Crystals of space group P3m1 that contain oxygen, calculated band gaps

Listed: 7 crystals of space group P3m1 that contain oxygen, with their band gaps from r2SCAN calculations in VASP 6.6.1. The geometries used here come from a relaxation with PBE+D3(BJ). No calculation is needed for the mean atomic mass, which follows from the formula.

```json
[
  {"crystal": "ScAlO3", "mean atomic mass (u)": 24.0, "band gap (eV)": 4.310},
  {"crystal": "ScGaO3", "mean atomic mass (u)": 32.5, "band gap (eV)": 2.249},
  {"crystal": "YScO3", "mean atomic mass (u)": 36.4, "band gap (eV)": 4.128},
  {"crystal": "ZrMoTeO8", "mean atomic mass (u)": 40.3, "band gap (eV)": 3.697},
  {"crystal": "ScInO3", "mean atomic mass (u)": 41.6, "band gap (eV)": 1.556},
  {"crystal": "MoSnTeO8", "mean atomic mass (u)": 42.8, "band gap (eV)": 2.097},
  {"crystal": "Nb2SeO3", "mean atomic mass (u)": 52.1, "band gap (eV)": 0.000}
]
```

The largest band gap belongs to ScAlO3, at 4.310 eV. The smallest belongs to Nb2SeO3, at 0.000 eV. Crystals with a higher mean atomic mass mostly have a smaller band gap. This does not hold for YScO3 and ScGaO3. The mean atomic mass of YScO3, 36.4 u, exceeds the 32.5 u of ScGaO3, but the band gap of YScO3 is larger: 4.128 eV against 2.249 eV. The band gap falls step by step along ScAlO3 4.310 eV, ScGaO3 2.249 eV, ScInO3 1.556 eV, where one element is replaced by the next in its group.